### Computed mean nearest-neighbour distance, formation energy and density for crystals of two elements

We calculated the mean nearest-neighbour distance, formation energy and density of 10 crystals of two elements. The method was SCAN+rVV10, and the runs were done in VASP.

| crystal | mean nearest-neighbour distance (Å) | formation energy (eV/atom) | density (g/cm³) |
|---|---|---|---|
| WO2 (rutile) | 1.96 | −2.00 | 10.90 |
| HfO2 (Pca2_1) | 2.04 | −3.95 | 10.76 |
| PbF3 (Fm-3m) | 2.12 | −2.19 | 4.89 |
| TiN (NiAs type) | 2.14 | −1.82 | 5.25 |
| HgS (P3_221) | 2.37 | −0.23 | 7.91 |
| CoGe2 (fluorite) | 2.41 | −0.17 | 7.90 |
| Al2Ru (antifluorite) | 2.50 | −0.44 | 5.33 |
| CuAg (R-3m) | 2.69 | 0.13 | 9.99 |
| Ti3Ag5 (Amm2) | 2.81 | 0.04 | 8.48 |
| BaPt (NiAs type) | 2.94 | −0.93 | 9.37 |

Now compare the mean nearest-neighbour distance with the formation energy. Crystals whose mean nearest-neighbour distance is larger mostly have a higher formation energy too. This is a tendency, not a strict rule. BaPt and CoGe2 break the pattern. The mean nearest-neighbour distance of BaPt is larger: 2.94 Å against 2.41 Å. But its formation energy is lower: −0.93 eV/atom against −0.17 eV/atom. BaPt has the largest mean nearest-neighbour distance here, 2.94 Å. WO2 has the smallest, 1.96 Å.